For 18 crystals that contain silver we have calculated the band gap and mean nearest-neighbour distance with revTPSS, using VASP, and the results are collected in the following table. The mean atomic mass needs no calculation of this kind, since the formula determines it.

| crystal | structure | mean atomic mass (u) | band gap (eV) | mean nearest-neighbour distance (Å) |
|---|---|---|---|---|
| AgHF2 | R-3m | 36.7 | 1.657 | 1.48 |
| LiAgB2S4 | I-4 | 33.1 | 2.041 | 2.08 |
| ScAgO2 | P6_3/mmc | 46.2 | 2.174 | 2.09 |
| AgBiO2 | R-3m | 87.2 | 0.881 | 2.15 |
| LiAgB2Se4 | I-4 | 56.5 | 1.922 | 2.21 |
| AlAgS2 | I-42d | 49.7 | 2.077 | 2.34 |
| AlAgSe2 | I-42d | 73.2 | 1.408 | 2.47 |
| LiAgSe | P4/nmm | 64.6 | 0.643 | 2.56 |
| AlAgTe2 | I-42d | 97.5 | 1.395 | 2.67 |
| NaLi2AgSe2 | P-4m2 | 50.4 | 1.397 | 2.71 |
| Li2InAg | F-43m | 59.1 | 0.000 | 2.80 |
| CaAgAs | P-62m | 74.3 | 0.000 | 2.82 |
| CdAgSb | half-Heusler | 114.0 | 0.000 | 2.84 |
| Ag2HgSi | F-43m | 111.1 | 0.000 | 2.85 |
| MgScAg2 | Heusler | 71.3 | 0.000 | 2.89 |
| InAg7 | Fm-3m | 108.7 | 0.000 | 2.90 |
| Ag5AuSn2 | Amm2 | 121.7 | 0.000 | 2.91 |
| AgSn | R-3m | 113.3 | 0.000 | 2.93 |

Consider the series AlAgS2 2.077 eV, AlAgSe2 1.408 eV, AlAgTe2 1.395 eV. One element is replaced by the next one down its group, and each time the band gap decreases. On the whole, the mean nearest-neighbour distance is smaller where the band gap is larger. This is a tendency, not a strict law. AlAgS2 is an exception: its band gap is larger than that of AgHF2 (2.077 eV against 1.657 eV), yet its mean nearest-neighbour distance is larger, 2.34 Å against 1.48 Å. Averaged over the 3 crystals that contain aluminium, the band gap comes to 1.627 eV, compared with 0.714 eV for the rest.